# Screening results: change in volume per atom and distance to the site's neighbours for cobalt-doped crystals

Using MACE with MACE-MPA-0, we computed the change in volume per atom and distance to the site's neighbours for a set of 17 cobalt-doped crystals, listed in the table that follows.

| crystal | crystal structure | defect | change in volume (%) | mean distance to neighbours (Å) |
|---|---|---|---|---|
| In2CuO4 | spinel | Co-doped, cell of 28 atoms | −3.3 | 2.00 |
| Ga2Pt | antifluorite | Co-doped, cell of 24 atoms | −1.9 | 2.46 |
| Al2Pt | antifluorite | Co-doped, cell of 24 atoms | −1.6 | 2.44 |
| MnSe | NiAs type | Co-doped, cell of 36 atoms | −1.5 | 2.66 |
| Na2PdC2 | P-3m1 | Co-doped, cell of 30 atoms | −1.2 | 1.87 |
| CuAsS | Pnma | Co-doped, cell of 24 atoms | −1.0 | 2.23 |
| Si7Ge | P-4m2 | Co-doped, cell of 32 atoms | −1.0 | 2.23 |
| Pd2Pt | P-3m1 | Co-doped, cell of 27 atoms | −1.0 | 2.76 |
| MnPt8 | I4/mmm | Co-doped, cell of 27 atoms | −0.8 | 2.76 |
| Ru | fcc | Co-doped, cell of 27 atoms | −0.8 | 2.69 |
| VMoN2 | P6_3/mmc | Co-doped, cell of 32 atoms | −0.7 | 2.08 |
| Hf2CuSb3 | P-4m2 | Co-doped, cell of 24 atoms | −0.3 | 2.79 |
| Fe11Si5 | Pm-3m | Co-doped, cell of 32 atoms | 0.0 | 2.42 |
| Ni4Si3Ge | Pm | Co-doped, cell of 32 atoms | 0.2 | 2.49 |
| MgO | rock salt | Co-doped, cell of 54 atoms | 0.2 | 2.17 |
| NaTiO2 | R-3m | Co-doped, cell of 28 atoms | 0.3 | 2.26 |
| FeB4 | Pnnm | Co-doped, cell of 40 atoms | 0.3 | 2.14 |

Sorting by change in volume per atom leaves the distance to the site's neighbours without a clear pattern.